The table below lists the band gap, ionisation energy and mean nearest-neighbour distance of 11 films with (110) faces that contain oxygen, all calculated with r2SCAN in VASP 6.6.1.

```
crystal,crystal structure,film,band gap (eV),ionisation energy (eV),mean nearest-neighbour distance (Å)
PbO2(110),rutile,10.6 Å,0.2,7.46,2.134
SnO2(110),rutile,10.1 Å,1.2,7.56,2.023
ZnO(110),zinc blende,6.4 Å,1.7,6.09,1.904
Ba2MgSO6(110),Fm-3m,5.5 Å,2.0,4.86,1.922
Ba2CaMoO6(110),Fm-3m,8.8 Å,2.2,5.33,2.119
TiO2(110),I4_1/amd,6.7 Å,2.6,6.81,1.849
BaO2(110),I4/mmm,16.0 Å,2.7,3.34,1.889
NaNO2(110),Imm2,5.9 Å,3.1,6.08,1.539
LaVO4(110),I4_1/amd,5.3 Å,3.7,7.41,1.825
HfO2(110),I4_1/amd,7.0 Å,4.0,6.17,1.978
HfSiO4(110),I4_1/amd,7.0 Å,4.9,8.20,1.715
```

On the whole, mean nearest-neighbour distance and band gap move in opposite directions here. Where the mean nearest-neighbour distance is larger, the band gap is usually smaller. For HfO2(110) and TiO2(110), the mean nearest-neighbour distance is 1.978 Å and 1.849 Å, and the band gap is 4.0 eV and 2.6 eV. Here the crystal with the larger mean nearest-neighbour distance has the larger band gap, against the tendency. The mean nearest-neighbour distance hardly separates PbO2(110) (2.134 Å) from Ba2CaMoO6(110) (2.119 Å), but the band gap does: 0.2 eV for the first and 2.2 eV for the second.